Here we have 9 films with (11-20) faces, and for each one the table lists the surface energy and mean nearest-neighbour distance, all calculated with PBE in VASP.

| crystal | crystal structure | film | surface energy (J/m²) | mean nearest-neighbour distance (Å) |
|---|---|---|---|---|
| TiAs(11-20) | P6_3/mmc | 7.3 Å | 1.31 | 2.4999 |
| PtTeSe(11-20) | P3m1 | 7.8 Å | 0.76 | 2.5354 |
| Sc3InN4(11-20) | R-3m | 8.1 Å | 2.32 | 2.1573 |
| NiPdGe(11-20) | P3m1 | 4.1 Å | 1.18 | 2.4482 |
| NbN(11-20) | WC type | 8.9 Å | 2.86 | 2.1590 |
| FeSb(11-20) | NiAs type | 6.0 Å | 1.25 | 2.5547 |
| CdPbTe2(11-20) | R-3m | 11.2 Å | 0.29 | 2.9777 |
| In2AsP(11-20) | P3m1 | 4.3 Å | 0.37 | 2.5428 |
| Al2SbAs(11-20) | R3m | 6.3 Å | 0.60 | 2.5255 |

If we look down the mean nearest-neighbour distance column, CdPbTe2(11-20) has the largest mean nearest-neighbour distance, 2.9777 Å, while Sc3InN4(11-20) has the smallest mean nearest-neighbour distance, 2.1573 Å. Broadly, crystals with a higher surface energy have a smaller mean nearest-neighbour distance, though not every pair follows this. Take FeSb(11-20) and Al2SbAs(11-20), though. The surface energy of FeSb(11-20) is higher, 1.25 J/m² to 0.60 J/m², but its mean nearest-neighbour distance, at 2.5547 Å, is larger than the 2.5255 Å of Al2SbAs(11-20).